A survey of surface energy and mean nearest-neighbour distance in films with (0001) faces

Listed below are 14 films with (0001) faces together with their surface energy and mean nearest-neighbour distance, as calculated with PET-MAD-S 1.6 in UPET 0.3.1.

| crystal | crystal structure | film | surface energy (J/m²) | mean nearest-neighbour distance (Å) |
|---|---|---|---|---|
| TiW2(0001) | CdI2 type | 16.5 Å | 4.043 | 2.66 |
| Fe(0001) | hcp | 9.6 Å | 3.170 | 2.33 |
| Ru(0001) | hcp | 4.3 Å | 2.660 | 2.53 |
| TaSi2(0001) | P6_222 | 8.7 Å | 2.256 | 2.56 |
| MoSi2(0001) | P6_222 | 11.0 Å | 1.885 | 2.51 |
| NbGe2(0001) | P6_222 | 4.5 Å | 1.710 | 2.62 |
| LuAl3(0001) | P6_3/mmc | 6.9 Å | 1.291 | 2.82 |
| Ga13C2(0001) | R-3m | 11.9 Å | 1.263 | 2.14 |
| MgGeO3(0001) | R-3 | 4.6 Å | 1.139 | 1.89 |
| Cu3Sn(0001) | P6_3/mmc | 8.4 Å | 1.081 | 2.60 |
| Ti3S4(0001) | P6_3/m | 6.7 Å | 0.955 | 2.33 |
| CuS(0001) | P6_3/mmc | 13.5 Å | 0.690 | 2.21 |
| GeO2(0001) | P3_221 | 9.6 Å | 0.656 | 1.73 |
| CaMg2Sb2(0001) | P-3m1 | 7.6 Å | 0.592 | 2.87 |

In this table, the mean nearest-neighbour distance and the surface energy show no clear relation to each other.